This table collects 12 crystals that contain tellurium. Their volume per atom, effective electron mass and formation energy were calculated with VASP at the LAK level. Unlike the other columns, the mean atomic mass is worked out from the formula alone.

```
crystal,structure,volume per atom (Å³),electron mass (mₑ),formation energy (eV/atom),mean atomic mass (u)
Pb2TeO5,C2/m,18.007,0.6,-1.34,77.7
Mg2Cd2TeSe3,Cm,30.156,0.2,-1.03,79.7
Mg2TeS,Cm,28.123,0.3,-1.27,52.1
Sr2WTeO8,I-4,15.052,1.0,-2.52,51.2
K3NaTe2O8,P-3m1,17.049,0.5,-1.62,37.4
Ca2WTeO8,I-4,13.373,1.1,-2.50,43.3
Ba2WTeO8,I-4,17.243,0.9,-2.50,59.5
Pb4TeSe2S,I4/mmm,32.137,0.2,-0.65,143.3
MgZn3Te4,Pmm2,31.239,0.1,-0.69,91.4
Sc2TeO2,I4/mmm,16.819,1.4,-2.95,49.9
Li2Al3AgTe6,P31m,27.867,0.3,-0.47,80.7
CsPt2Te3,R-3m,35.200,0.3,-0.78,151.0
```

The effective electron mass mostly runs against the formation energy: when the formation energy is higher, the effective electron mass is usually smaller. The trend does not hold for Li2Al3AgTe6 and Mg2Cd2TeSe3. Li2Al3AgTe6 has a higher formation energy than Mg2Cd2TeSe3 (-0.47 eV/atom and -1.03 eV/atom). Its effective electron mass of 0.3 mₑ is still larger than the 0.2 mₑ of Mg2Cd2TeSe3. The effective electron mass decreases step by step through Ca2WTeO8 1.1 mₑ, Sr2WTeO8 1.0 mₑ, Ba2WTeO8 0.9 mₑ, a series in which only one element changes, down a single group. If you sort by effective electron mass, Sc2TeO2 comes out on top with 1.4 mₑ, while MgZn3Te4 sits at the bottom with 0.1 mₑ.